### Calculated volume per atom and density of crystals of space group Cm

Listed: volume per atom and density of 16 crystals of space group Cm, computed with PBE in SIESTA.

| crystal | volume per atom (Å³) | density (g/cm³) |
|---|---|---|
| BaSr3Pb4 | 38.69 | 6.6 |
| CrAlB3 | 9.19 | 4.0 |
| ZrHf5AlGaN2 | 16.88 | 10.9 |
| AlGaIn4N6 | 14.51 | 6.1 |
| Zr3Nb3CN5 | 11.60 | 7.6 |
| YAlGaN3 | 13.59 | 4.6 |
| ZrSi5Ge4C2 | 18.81 | 4.0 |
| WMo2Si5Ge | 14.03 | 7.7 |
| Al2In3Sb2P3 | 27.95 | 4.4 |
| Zn3Cd5S8 | 24.10 | 4.4 |
| ZrTaNbGa9 | 16.66 | 8.2 |
| Ga5InP6 | 22.20 | 4.0 |
| La2Al6AuPt | 20.94 | 6.6 |
| MgZn3O4 | 12.30 | 4.8 |
| Si8GePb3 | 25.76 | 4.9 |
| Ta3NbN4O4 | 13.75 | 7.6 |

With almost equal volume per atom, 13.59 Å³ for YAlGaN3 and 13.75 Å³ for Ta3NbN4O4, the two still differ clearly in density (4.6 g/cm³ and 7.6 g/cm³). The volume per atom and the density appear unrelated here.

The density follows from the mean atomic mass over the volume per atom, multiplied by 1.6605 to obtain g/cm³ when u and Å³ are used. The 4 crystals that contain zirconium have a mean density of 7.7 g/cm³, the others a mean of 5.5 g/cm³.